For 6 films that contain tin, the minimum direct gap, electron affinity, mean nearest-neighbour distance and ionisation energy were calculated with rev-vdW-DF2 using VASP 6.6.1. The results are given in the table below.

| crystal | crystal structure | film | minimum direct gap (eV) | electron affinity (eV) | mean nearest-neighbour distance (Å) | ionisation energy (eV) |
|---|---|---|---|---|---|---|
| GeSnTe2(11-20) | – | 8 Å, Sn at the surface | 0.25 | 4.053 | 2.90 | 4.2 |
| Sn2SeS(001) | – | 12 Å, S at the surface | 0.73 | 3.789 | 2.67 | 4.5 |
| SnSe(110) | rock salt | 8.4 Å | 0.77 | 4.024 | 2.80 | 4.7 |
| SnPb2Se3(110) | – | 13 Å, Sn at the surface | 0.81 | 4.397 | 2.88 | 5.1 |
| PbSnS2(110) | – | 12 Å, Pb at the surface | 1.05 | 3.333 | 2.68 | 4.3 |
| MgSn2PbS4(110) | – | 12 Å, Mg at the surface | 1.14 | 3.386 | 2.61 | 4.4 |

Crystals with a larger electron affinity generally had a larger mean nearest-neighbour distance, although the trend was not strict. An exception was Sn2SeS(001), whose electron affinity of 3.789 eV exceeded the 3.333 eV of PbSnS2(110), while its mean nearest-neighbour distance of 2.67 Å was smaller than the 2.68 Å of PbSnS2(110). Among these crystals, the mean nearest-neighbour distance reached its maximum of 2.90 Å for GeSnTe2(11-20) and its minimum of 2.61 Å for MgSn2PbS4(110).